Using GPAW 26.7.0 with PBE, the density of states near the Fermi level and work function were calculated for 8 films with (010) faces, and the table below presents them side by side. The structures used here were not relaxed with the same method but had been relaxed beforehand with PBEsol.

<table>
<tr><th>crystal</th><th>crystal structure</th><th>film</th><th>DOS within 0.2 eV of the Fermi level (states/eV per atom)</th><th>work function (eV)</th></tr>
<tr><td>MnW(010)</td><td>Cmm2</td><td>4.2 Å</td><td>1.279</td><td>4.719</td></tr>
<tr><td>Ti5Si2Ge8(010)</td><td>–</td><td>11 Å, Si at the surface</td><td>0.523</td><td>4.580</td></tr>
<tr><td>NiGe(010)</td><td>Pnma</td><td>6.9 Å</td><td>0.465</td><td>4.574</td></tr>
<tr><td>WMoSi4(010)</td><td>Cmmm</td><td>11.7 Å</td><td>0.420</td><td>4.452</td></tr>
<tr><td>Ti2Pt2Si3Ge(010)</td><td>–</td><td>11 Å, Ge at the surface</td><td>0.714</td><td>3.896</td></tr>
<tr><td>Ti2TaSi3(010)</td><td>–</td><td>12 Å, Ta at the surface</td><td>0.658</td><td>3.877</td></tr>
<tr><td>Y2AlSi2Sn(010)</td><td>C2/m</td><td>8.3 Å</td><td>0.439</td><td>3.628</td></tr>
<tr><td>BaSr(010)</td><td>Cmmm</td><td>13.4 Å</td><td>1.197</td><td>2.561</td></tr>
</table>

Comparing the density of states near the Fermi level with the work function across the table, we find no consistent pattern connecting them. If we separate out the 5 crystals that contain silicon, their mean density of states near the Fermi level is 0.551 states/eV per atom, while the others average 0.980 states/eV per atom.